We calculated the band gaps of 6 crystals of space group P-3m1 with HSE06+D3(BJ), using VASP 6.6.1. The values are collected below. The crystal structures were relaxed beforehand with PBE+D3(BJ). The mean atomic mass is not a calculated result. It follows from the formula.

```json
[
  {"crystal": "Ga2SeS2", "mean atomic mass (u)": 56.51, "band gap (eV)": 0.000},
  {"crystal": "In2SeS2", "mean atomic mass (u)": 74.55, "band gap (eV)": 0.000},
  {"crystal": "Cd3SeS2", "mean atomic mass (u)": 80.05, "band gap (eV)": 0.680},
  {"crystal": "La2SeS2", "mean atomic mass (u)": 84.18, "band gap (eV)": 2.412},
  {"crystal": "GeSn3Se8", "mean atomic mass (u)": 88.38, "band gap (eV)": 0.712},
  {"crystal": "CdI2", "mean atomic mass (u)": 122.07, "band gap (eV)": 3.122}
]
```

The band gap mostly follows the mean atomic mass. A crystal whose mean atomic mass is higher usually also has a larger band gap. The tendency does not hold for GeSn3Se8 and La2SeS2. With a mean atomic mass of 88.38 u against 84.18 u, GeSn3Se8 still has a band gap of 0.712 eV, which is smaller than the 2.412 eV of La2SeS2.